This table contains 13 films that contain oxygen and their work function, band gap and surface energy, each calculated with PBE in Quantum ESPRESSO.

```
crystal          crystal structure    film  work function (eV)  band gap (eV)  surface energy (J/m²)
MoSO(110)             half-Heusler   7.8 Å                5.00          0.000                 -0.615
VMnO4(100)                    Cmmm   9.5 Å                6.43          0.000                  0.621
HfNbO4(001)                 P2_1/c   8.0 Å                3.46          0.000                  1.269
TiNbO4(010)                   Cmmm  10.2 Å                4.22          0.000                  0.466
Na2La2Sb2O(100)               Imm2   7.0 Å                3.15          0.000                  0.580
Hf3WO8(010)                   Cmmm   3.5 Å                4.95          0.000                  1.133
TaCrO4(100)                   Cmmm   9.8 Å                4.92          0.000                  1.578
Sr2CuO3(100)                  Immm   5.3 Å                3.40          0.000                  1.480
LiCoO2(11-20)                 R-3m   4.3 Å                4.41          0.000                  2.071
CoPdSeO(11-20)                 R3m   7.9 Å                4.97          0.000                  0.411
SnO2(001)                 I4_1/amd  20.8 Å                6.37          0.000                  1.384
MnO(001)                 rock salt   8.9 Å                3.11          0.000                  0.526
PtOsO4(010)                   Cmmm  12.9 Å                6.22          0.000                  0.774
```

LiCoO2(11-20) shows the highest surface energy, 2.071 J/m², while MoSO(110) shows the lowest surface energy, -0.615 J/m². The surface energy and the work function show no clear relation in this table.